# The density and volume per atom of crystals of space group P3_221

For 11 crystals of space group P3_221, the density and volume per atom were calculated with PET-OMat-S+D3(BJ), using UPET 0.3.1. The table collects the results. The mean atomic mass is not a calculated result. It follows directly from the formula.

```
crystal  density (g/cm³)  volume per atom (Å³)  mean atomic mass (u)
HgO               10.674                16.847                   108
HgSe               8.962                25.900                   140
HgTe               8.952                30.440                   164
HgS                8.154                23.690                   116
Te                 6.471                32.742                   128
TeSe               6.073                28.241                   103
Se                 5.185                25.292                    79
SnO2               5.125                16.277                    50
SiO2               2.629                12.652                    20
S                  2.318                22.971                    32
TiO2               2.220                19.918                    27
```

Crystals with a higher mean atomic mass mostly have a larger volume per atom as well. HgO and Se go against the tendency. With 108 u against 79 u, the mean atomic mass of HgO is higher, while its volume per atom, 16.847 Å³, is smaller than that of Se, 25.292 Å³.

HgS and TeSe also break the trend. The mean atomic mass of HgS is higher (116 u vs. 103 u), but its volume per atom is smaller (23.690 Å³ vs. 28.241 Å³). Of all entries, Te shows the largest volume per atom and SiO2 the smallest volume per atom.